## Minimum optical phonon frequency and elastic constant C13 across a set of crystals of four elements

For 8 crystals of four elements, the table gives the minimum optical phonon frequency and elastic constant C13 obtained from MACE-MPA-0 calculations in MACE 0.3.16. Mean atomic masses in the table follow directly from the formulas and are not results of the calculations.

```
crystal      structure  min. optical phonon at Γ (cm⁻¹)  mean atomic mass (u)  C13 (GPa)
Hf3Co3Si2Ge        P-6                            89.20                 93.45      148.3
HfSi2PbO8        I-4m2                           117.58                 47.49      133.6
CdHgTeSe         I-4m2                            11.39                129.89       31.2
Sr3TiNb2O9       P-3m1                            64.64                 42.70      123.6
SrNiWAs2         I-4m2                            63.56                 96.00       55.4
InAgAuPd3         P3m1                            61.82                123.15       70.9
TiTaVC             R3m                            69.50                 72.94      106.8
Ba2RuPbO6       P4/mmm                           -65.89                 67.89       59.6
```

The highest elastic constant C13 in the table belongs to Hf3Co3Si2Ge (148.3 GPa), the lowest to CdHgTeSe (31.2 GPa). Taken over the whole table, a higher minimum optical phonon frequency is mostly found together with a higher elastic constant C13. Compare Hf3Co3Si2Ge and HfSi2PbO8. Although the elastic constant C13 of Hf3Co3Si2Ge is higher (148.3 GPa against 133.6 GPa), its minimum optical phonon frequency (89.20 cm⁻¹) is lower than the 117.58 cm⁻¹ of HfSi2PbO8. Where the table lists a negative phonon frequency, this should be read as an imaginary frequency. It follows that the structure is not stable in this particular form.